For 12 crystals that contain tellurium, the volume per atom and density were calculated with SevenNet-l3i5 using SevenNet and are given below. Unlike the other columns, the mean atomic mass is derived directly from the formula rather than calculated.

| crystal | mean atomic mass (u) | volume per atom (Å³) | density (g/cm³) |
|---|---|---|---|
| CdCu2GeTe4 (I-42m) | 102.8 | 29.5 | 5.79 |
| ZnTe (NiAs type) | 96.5 | 24.2 | 6.61 |
| MnCdTe2 (P312) | 105.6 | 26.7 | 6.56 |
| ZnHgTeSe (R3m) | 118.1 | 30.0 | 6.53 |
| Cd4Te2SeS (Amm2) | 102.0 | 32.0 | 5.30 |
| Bi4Te3 (R-3m) | 174.1 | 35.9 | 8.05 |
| Cu2Te (C2/c) | 84.9 | 24.8 | 5.69 |
| BeTe (zinc blende) | 68.3 | 22.8 | 4.98 |
| Co3Te4 (Fd-3m) | 98.2 | 21.3 | 7.67 |
| TlBiTeSe (P4/mmm) | 155.0 | 31.6 | 8.15 |
| Ba2TeS (P4/mmm) | 108.6 | 38.9 | 4.64 |
| Sc2SnTe4 (I-4m2) | 102.7 | 31.8 | 5.37 |

With 38.9 Å³, the volume per atom of Ba2TeS is the largest in the table. That of Co3Te4, 21.3 Å³, is the smallest. A larger volume per atom is in general accompanied by a higher mean atomic mass. The tendency is not followed by Cd4Te2SeS and MnCdTe2. Although the volume per atom of Cd4Te2SeS is larger (32.0 Å³ against 26.7 Å³), its mean atomic mass is lower than that of MnCdTe2 (102.0 u against 105.6 u). A similar exception is presented by Cu2Te in comparison with Co3Te4. Although a larger volume per atom is computed for Cu2Te (24.8 Å³, against 21.3 Å³ for Co3Te4), a mean atomic mass of 84.9 u is obtained, which is lower than the value of 98.2 u for Co3Te4. Nearly equal volume per atom (31.6 Å³ for TlBiTeSe, 31.8 Å³ for Sc2SnTe4) does not imply similar mean atomic mass here, as the values of 155.0 u and 102.7 u show.